# Computed mean nearest-neighbour distance, work function and surface energy across films that contain nickel

We calculate mean nearest-neighbour distance, work function and surface energy for 14 films that contain nickel with PBE, using SIESTA 5.4.2, and list them below.

| crystal | crystal structure | film | mean nearest-neighbour distance (Å) | work function (eV) | surface energy (J/m²) |
|---|---|---|---|---|---|
| Ni4W(001) | I4/m | 7.1 Å | 2.461 | 4.3 | 3.06 |
| NiRu(10-10) | R-3m | 3.8 Å | 2.480 | 4.3 | 2.83 |
| AlCo2Ni(100) | I4/mmm | 5.3 Å | 2.472 | 4.2 | 2.51 |
| NiCu(110) | P4/mmm | 14.0 Å | 2.479 | 4.6 | 2.16 |
| NiSi(010) | Pnma | 10.2 Å | 2.282 | 4.6 | 1.97 |
| TiNiCu(110) | I4mm | 11.1 Å | 2.483 | 4.2 | 1.96 |
| NiCu3(111) | Cu3Au type | 8.2 Å | 2.503 | 4.7 | 1.85 |
| YNi(010) | Pnma | 8.1 Å | 2.578 | 2.7 | 1.54 |
| Ni2SiGe(001) | P2_1/m | 11.5 Å | 2.325 | 4.3 | 1.45 |
| NiAg(11-20) | WC type | 5.5 Å | 2.489 | 4.0 | 1.40 |
| NiAu3(111) | Cu3Au type | 4.6 Å | 2.689 | 5.2 | 1.18 |
| NiSi2(111) | fluorite | 9.4 Å | 2.338 | 4.4 | 1.09 |
| BaNiCuAs2(100) | I-4m2 | 8.4 Å | 2.555 | 3.7 | 0.80 |
| NiS(11-20) | NiAs type | 5.1 Å | 2.252 | 4.9 | 0.62 |

Sorted by surface energy, the crystals show no clear pattern in work function. The surface energy ranges from 0.62 J/m² for NiS(11-20) to 3.06 J/m² for Ni4W(001).